For 7 crystals that contain scandium we compute the mean nearest-neighbour distance, formation energy and density with MACE-MPA-0 in MACE. The table gives the values.

```
crystal,structure,mean nearest-neighbour distance (Å),formation energy (eV/atom),density (g/cm³)
Sc2AsPO8,I-4m2,1.727,-2.73,3.9
ScAlO3,R-3c,1.926,-3.32,4.1
SrCaScTcO6,F-43m,2.143,-2.73,4.7
Sc2Ga2PN3,I4/mmm,2.259,-0.75,4.9
YSc3InN5,I4mm,2.251,-1.41,5.4
Sc2TaNbO8,I-4,1.952,-3.21,6.0
Sc3Zr3FeTe2,Amm2,2.825,-0.59,6.2
```

The largest value of the formation energy belongs to Sc3Zr3FeTe2 (−0.59 eV/atom) and the smallest to ScAlO3 (−3.32 eV/atom). Crystals with a higher formation energy mostly have a larger mean nearest-neighbour distance as well.

A comparison of Sc2AsPO8 and Sc2TaNbO8 runs against this tendency. Sc2AsPO8 has the higher formation energy of the two (−2.73 eV/atom against −3.21 eV/atom), while its mean nearest-neighbour distance (1.727 Å) is smaller than that of Sc2TaNbO8 (1.952 Å). Grouping the 4 crystals that contain oxygen gives a mean formation energy of −3.00 eV/atom. Outside this group the mean is −0.92 eV/atom.